This exercise uses calculated data for 12 crystals that contain oxygen. The table gives quasiparticle mass enhancement, maximum lasting d-shell moment and maximum instantaneous d-shell moment, obtained with PBEsol+DMFT in w2dynamics. The geometries used here come from an earlier relaxation with r2SCAN. DMFT describes the paramagnet at 600 K. The mean atomic mass is not a calculated result. It follows directly from the chemical formula.

| crystal | structure | mass enhancement | mean atomic mass (u) | max. lasting moment of a d shell (μB) | max. instantaneous moment of a d shell (μB) |
|---|---|---|---|---|---|
| LaCuO3 | R-3c | 1.3 | 50.09 | 0.10 | 0.94 |
| Ti2Pb2O5 | P4/mmm | 1.2 | 65.57 | 0.11 | 1.24 |
| Sr2CuO3 | Immm | 1.6 | 47.80 | 0.14 | 0.76 |
| Sr2Ti2O5 | P4/mmm | 1.3 | 39.00 | 0.18 | 1.31 |
| CaNbO3 | R-3c | 1.3 | 36.20 | 0.22 | 1.50 |
| Ga3WMo2O12 | C2/m | 1.5 | 43.16 | 0.33 | 1.58 |
| Ba2TiTaO6 | Fm-3m | 1.6 | 59.95 | 0.38 | 1.31 |
| BaMo2O6 | P-31m | 1.7 | 47.25 | 0.60 | 1.66 |
| HfNbO4 | P-42_1m | 2.0 | 55.90 | 0.69 | 1.49 |
| VO2 | Pnma | 2.1 | 27.65 | 0.70 | 1.59 |
| VO2 | Pbca | 5.2 | 27.65 | 0.93 | 1.57 |
| Mg2NbO3 | Immm | 3.1 | 31.59 | 1.05 | 1.80 |

There is a general trend between the maximum instantaneous d-shell moment and the maximum lasting d-shell moment. It is not strict, but a larger maximum instantaneous d-shell moment mostly means a larger maximum lasting d-shell moment. An exception to the trend: Ga3WMo2O12 has a larger maximum instantaneous d-shell moment than HfNbO4 (1.58 μB against 1.49 μB), but a smaller maximum lasting d-shell moment (0.33 μB against 0.69 μB). The maximum instantaneous d-shell moment hardly separates CaNbO3 from HfNbO4: 1.50 μB against 1.49 μB. The maximum lasting d-shell moment separates them clearly: 0.22 μB against 0.69 μB. For Mg2NbO3 the maximum instantaneous d-shell moment is 1.80 μB, the largest value in the table. For Sr2CuO3 it is 0.76 μB, the smallest value. Consider only the 3 crystals that contain niobium. Their mean maximum instantaneous d-shell moment comes to 1.60 μB. The remaining crystals give a mean of 1.33 μB.